Density of states near the Fermi level, basal-plane product of resistivity and mean free path and c-axis Drude plasma energy across crystals of space group P3m1

We worked through 18 crystals of space group P3m1 in VASP, computing the density of states near the Fermi level, basal-plane product of resistivity and mean free path and c-axis Drude plasma energy of each with PBEsol, and the results went into the table below.

```
crystal    DOS within 0.2 eV of the Fermi level (states/eV per atom)  basal-plane product of resistivity and mean free path (×10⁻¹⁶ Ω m²)  c-axis Drude plasma energy (eV)
InAg2Au                                                         0.21                                                               12.532                            7.313
In3NiCu                                                         0.22                                                               13.900                            4.857
Nb2MoCN2                                                        0.23                                                               22.405                            1.593
Hf2NbC2N                                                        0.26                                                               12.090                            4.042
TaWC                                                            0.33                                                               11.652                            6.158
TaNb2MoC2                                                       0.37                                                               15.925                            4.117
CuAgPdBi                                                        0.37                                                               11.129                            6.782
NiAuSnBi                                                        0.47                                                                9.536                            5.091
In2Ni2Au                                                        0.52                                                                8.467                            4.209
CoCuAuSn                                                        0.64                                                               11.916                            3.498
AlWN2                                                           0.66                                                               16.156                            3.888
NbMoSiC                                                         0.70                                                               12.315                            3.766
TiNbC                                                           0.97                                                                8.052                            3.987
Co2RhRu                                                         1.06                                                                5.483                            5.681
AlCoIr2                                                         1.12                                                                7.204                            4.176
CoNi2Cu                                                         1.15                                                                5.649                            5.164
FeCoPt                                                          1.19                                                                5.551                            5.090
Ni2RhMo                                                         1.32                                                                5.961                            3.978
```

We saw density of states near the Fermi level run against basal-plane product of resistivity and mean free path in the main, so that a larger basal-plane product of resistivity and mean free path usually went with a lower density of states near the Fermi level. Take AlWN2 and TaWC. AlWN2 had a larger basal-plane product of resistivity and mean free path (16.156 ×10⁻¹⁶ Ω m² vs. 11.652 ×10⁻¹⁶ Ω m²) but a higher density of states near the Fermi level (0.66 states/eV per atom vs. 0.33 states/eV per atom), which went against the trend.

We saw the same thing again with NbMoSiC and CuAgPdBi. Of the two, NbMoSiC had the larger basal-plane product of resistivity and mean free path (12.315 ×10⁻¹⁶ Ω m² versus 11.129 ×10⁻¹⁶ Ω m²), and still it had the higher density of states near the Fermi level, 0.70 states/eV per atom versus 0.37 states/eV per atom. When we split the table, the 5 crystals that contain cobalt averaged a density of states near the Fermi level of 1.03 states/eV per atom and the rest one of 0.51 states/eV per atom. The basal-plane product of resistivity and mean free path alone did not settle the density of states near the Fermi level. InAg2Au at 12.532 ×10⁻¹⁶ Ω m² and NbMoSiC at 12.315 ×10⁻¹⁶ Ω m² were close in basal-plane product of resistivity and mean free path, yet their densities of states near the Fermi level were 0.21 states/eV per atom and 0.70 states/eV per atom. For density of states near the Fermi level, the range ran from 0.21 states/eV per atom for InAg2Au up to 1.32 states/eV per atom for Ni2RhMo.